**Crystals that contain niobium: density of states near the Fermi level, volume per atom and degree of spin polarisation near the Fermi level**

For 7 crystals that contain niobium, the table gives density of states near the Fermi level, volume per atom and degree of spin polarisation near the Fermi level. The values come from PBE calculations that I run in VASP 6.6.1.

| crystal | DOS within 0.2 eV of the Fermi level (states/eV per atom) | volume per atom (Å³) | degree of spin polarisation (%) |
|---|---|---|---|
| NbFePb2O6 (Amm2) | 0.260 | 13.375 | 59.55 |
| NbFeSn2O6 (P4/mmm) | 0.309 | 12.722 | 46.62 |
| ZrNb2CrN4 (Cm) | 0.385 | 10.794 | 5.22 |
| Nb3CrC2N2 (P-6m2) | 0.532 | 10.509 | 13.97 |
| TaNbMn2Ru4 (R-3m) | 0.751 | 14.857 | 71.30 |
| Nb2Co3Ag (R-3m) | 1.562 | 14.267 | 19.48 |
| TaNbNi6 (P4/mmm) | 1.605 | 12.505 | 31.96 |

Crystals with a larger volume per atom mostly have a higher degree of spin polarisation near the Fermi level as well, though not without exception. Against this tendency, Nb2Co3Ag has a larger volume per atom than NbFeSn2O6 (14.267 Å³ against 12.722 Å³) and yet a lower degree of spin polarisation near the Fermi level (19.48 % against 46.62 %). Of all the crystals here, TaNbMn2Ru4 comes out with the highest degree of spin polarisation near the Fermi level (71.30 %), while ZrNb2CrN4 has the lowest (5.22 %). The volumes here come from PBE, which usually overestimates them slightly, so the densities run slightly low. Whether all of these crystals can be made is not something these calculations show, and some exist only on paper.